We calculated the band gaps of 7 crystals that contain tellurium with LDA, using GPAW 26.7.0, and the results are collected in the table. Before these calculations, the structures had been relaxed with a different method, PBEsol. The mean atomic mass in the table is taken from the formula rather than from the calculations.

| crystal | structure | band gap (eV) | mean atomic mass (u) |
|---|---|---|---|
| ZnPbTe2 | I4/mcm | 0.000 | 132 |
| Ge4SnTe5 | Cm | 0.341 | 105 |
| RhAsTe | P2_13 | 0.515 | 102 |
| NaAgTe | P4/nmm | 0.281 | 86 |
| Zn3Te2S | I-4m2 | 0.918 | 81 |
| Sn2TeS3 | R-3m | 0.000 | 77 |
| SiTeO4 | Cmmm | 0.220 | 37 |

Knowing the mean atomic mass of a crystal in this table tells us little about its band gap.